**Crystals that contain selenium, calculated mean nearest-neighbour distance and formation energy**

We calculated mean nearest-neighbour distance and formation energy for 18 crystals that contain selenium with PBE, using VASP. The table gives the results.

| crystal | structure | mean nearest-neighbour distance (Å) | formation energy (eV/atom) |
|---|---|---|---|
| Hf2SnSe6 | Immm | 2.795 | -0.700 |
| YAgSe2 | P3m1 | 2.712 | -1.083 |
| In4TeSeS4 | P1 | 2.628 | -0.426 |
| V4AlSe8 | F-43m | 2.430 | -0.778 |
| Cd5Hg3SeS7 | R3m | 2.585 | -0.444 |
| GaAgSeS | I2_12_12_1 | 2.420 | -0.476 |
| TiNbSe4 | P-4m2 | 2.602 | -0.584 |
| NaSbSe2 | P2/c | 2.728 | -0.644 |
| ScAgSe2 | R-3m | 2.781 | -1.042 |
| Cd5TeSe2S2 | R3m | 2.636 | -0.568 |
| AlCuSeO | R3m | 2.039 | -0.926 |
| NbMoTe2Se2 | P2/m | 2.642 | -0.461 |
| Ga3In3TeSe5 | Pm | 2.848 | -0.362 |
| K2TaNbSe6 | Pmm2 | 2.659 | -0.797 |
| LiPSe2 | P4/mmm | 2.598 | -0.334 |
| GeSnSb2Te4Se | Cm | 2.856 | -0.129 |
| Sr2PtSeO6 | I4/m | 2.128 | -1.501 |
| ZrHf2TiSe8 | C222 | 2.604 | -1.114 |

The formation energy and the mean nearest-neighbour distance show no clear relation in this table. The formation energy ranges from -1.501 eV/atom for Sr2PtSeO6 to -0.129 eV/atom for GeSnSb2Te4Se. Not all of these crystals are necessarily possible to make. Calculations like these do not decide this, and some exist only on paper.